For 17 crystals of three elements, the elastic constant C13, transverse speed of sound and longitudinal speed of sound were calculated in SevenNet 0.13.0 at the SevenNet-l3i5 level and are listed in the table.

| crystal | structure | C13 (GPa) | transverse speed of sound (km/s) | longitudinal speed of sound (km/s) |
|---|---|---|---|---|
| AlBP2 | R3m | 60 | 4.323 | 7.9 |
| ZrNbC2 | P4/nmm | 96 | 4.714 | 8.1 |
| Al2CoAg | P4/mmm | 103 | 2.265 | 5.2 |
| TiAlCo2 | P4/mmm | 171 | 2.997 | 6.4 |
| Ga6As5P | P3m1 | 36 | 2.512 | 4.6 |
| MgCo4Ge | P-6m2 | 67 | 2.666 | 5.4 |
| ZrMoSe8 | P422 | 14 | 1.736 | 3.1 |
| Au3AsSe3 | R3c | 21 | 1.059 | 2.1 |
| Al2PbC2 | P-3m1 | 59 | 2.507 | 5.0 |
| NbCrN2 | R-3m | 191 | 2.533 | 6.2 |
| Ga3SbAs2 | P3m1 | 31 | 2.215 | 4.1 |
| Co2RuSi6 | P-3m1 | 152 | 2.062 | 6.1 |
| CrMo3N4 | P-3m1 | 244 | 2.579 | 7.1 |
| Ta2WN3 | R32 | 158 | 3.067 | 5.7 |
| Pd3Bi2O2 | R-3m | 68 | 1.503 | 3.5 |
| ZrHf3N4 | R-3m | 192 | 3.184 | 5.9 |
| ZnCuO2 | I4_1/amd | 163 | 2.412 | 5.7 |

Crystals with a higher longitudinal speed of sound mostly have a higher transverse speed of sound as well. An exception appears with Co2RuSi6, whose longitudinal speed of sound of 6.1 km/s exceeds that of Ga6As5P (4.6 km/s). Its transverse speed of sound, 2.062 km/s, is nevertheless lower than that of Ga6As5P, 2.512 km/s. Likewise, CrMo3N4 has a higher longitudinal speed of sound than ZrHf3N4 (7.1 km/s against 5.9 km/s) but a transverse speed of sound that is lower (2.579 km/s against 3.184 km/s). Among the 3 crystals that contain arsenic, the transverse speed of sound averages 1.929 km/s. The other crystals average 2.753 km/s. At the two ends of the transverse speed of sound range are ZrNbC2, with 4.714 km/s, and Au3AsSe3, with 1.059 km/s.